Table of work function and density of states near the Fermi level: films with (100) faces

For 10 films with (100) faces, work function and density of states near the Fermi level were calculated with vdW-DF-cx in VASP, and the table gives the results. The crystal structures were relaxed beforehand with PBEsol.

| crystal | crystal structure | film | work function (eV) | DOS within 0.2 eV of the Fermi level (states/eV per atom) |
|---|---|---|---|---|
| BaNiS2(100) | P4/nmm | 10.8 Å | 4.017 | 0.55 |
| TiMoSi2(100) | P2_1/m | 9.7 Å | 4.080 | 0.70 |
| Hf2Ge2BiSb(100) | – | 8 Å, Bi at the surface | 4.136 | 0.59 |
| WMo(100) | Cmmm | 11.0 Å | 4.223 | 0.88 |
| ZrGa3(100) | I4/mmm | 9.7 Å | 4.313 | 0.60 |
| Ti2Si3Ge(100) | C2 | 6.3 Å | 4.346 | 0.66 |
| V2CoRhGe2(100) | Pmn2_1 | 5.6 Å | 4.645 | 1.01 |
| VO2(100) | – | 11 Å, O at the surface | 5.856 | 0.47 |
| V5S2O8(100) | – | 11 Å, S at the surface | 5.861 | 0.49 |
| IrO2(100) | rutile | 4.5 Å | 6.066 | 0.87 |

At the ends of the work function range stand BaNiS2(100), with 4.017 eV, and IrO2(100), with 6.066 eV. The table shows no clear tendency connecting work function with density of states near the Fermi level. Split by whether they contain oxygen, the crystals give mean work functions of 5.928 eV for the 3 that do and 4.251 eV for the others.